### Computed band gap and volume per atom for crystals that contain sodium

For 7 crystals that contain sodium, the band gap and volume per atom given below were calculated at the PBEsol level using VASP.

```
crystal,structure,band gap (eV),volume per atom (Å³)
NaLiC2,Imm2,3.33,15.0
Na2AlGaO4,P-3m1,1.35,11.8
NaLiAg6I8,F-43m,1.74,34.4
NaLaSn2O6,P4/mmm,1.61,13.2
NaSb,NiAs type,0.00,27.8
NaLi2Te3,P-62m,0.00,27.2
NaTlF2,R-3m,2.47,16.2
```

For these crystals, volume per atom and band gap vary largely independently of one another. Of the crystals listed, 3 contain lithium. Their mean volume per atom is 25.5 Å³, while that of the others is 17.2 Å³.